# The elastic constant C33, density and mean nearest-neighbour distance of crystals that contain selenium

Below you will find 14 crystals that contain selenium, each with its elastic constant C33, density and mean nearest-neighbour distance. These numbers were calculated, not measured: the method is MACE-MPA-0, and the program is MACE.

| crystal | structure | C33 (GPa) | density (g/cm³) | mean nearest-neighbour distance (Å) |
|---|---|---|---|---|
| SrZrSeO2 | P4/mmm | 152.6 | 4.94 | 2.4124 |
| BeCdSeS | P3m1 | 147.2 | 4.50 | 2.3053 |
| CaBeSeS | P3m1 | 122.1 | 2.77 | 2.3711 |
| Mn2BeSeS2 | P3m1 | 122.0 | 3.64 | 2.2701 |
| AlInSe3 | R3c | 95.0 | 5.38 | 2.6004 |
| VCr2AlSe6 | R3 | 81.7 | 5.28 | 2.5327 |
| Mg2Cd2SeS3 | P3m1 | 78.6 | 3.61 | 2.5305 |
| Hg2SeS | P3m1 | 75.4 | 7.32 | 2.6327 |
| MgSe | wurtzite | 74.5 | 3.16 | 2.5993 |
| MgCd3Se4 | P3m1 | 69.3 | 4.77 | 2.6593 |
| Mg3ZnSe4 | P-6m2 | 65.5 | 3.81 | 2.5782 |
| Pb4TeSeS2 | R3m | 62.5 | 7.62 | 3.0779 |
| Ga2GeSe | I-42d | 55.2 | 4.90 | 2.4793 |
| Cs4SeS | R-3m | 22.6 | 3.67 | 3.5909 |

The elastic constant C33 runs from 22.6 GPa for Cs4SeS up to 152.6 GPa for SrZrSeO2. As a general tendency, the elastic constant C33 is lower where the mean nearest-neighbour distance is larger. AlInSe3 and Ga2GeSe go against this. With 2.6004 Å, AlInSe3 has the larger mean nearest-neighbour distance (for Ga2GeSe it is 2.4793 Å), but the elastic constant C33 of AlInSe3, 95.0 GPa, is higher than that of Ga2GeSe, 55.2 GPa. Likewise, SrZrSeO2 has a larger mean nearest-neighbour distance than Mn2BeSeS2 (2.4124 Å and 2.2701 Å), and still its elastic constant C33 (152.6 GPa) is higher than that of Mn2BeSeS2 (122.0 GPa). Averaged over the 3 crystals that contain beryllium, the elastic constant C33 is 130.4 GPa. Over all the others, it is 75.7 GPa.

One caution: these calculations can't show whether every crystal here can be made. Some are only known on paper.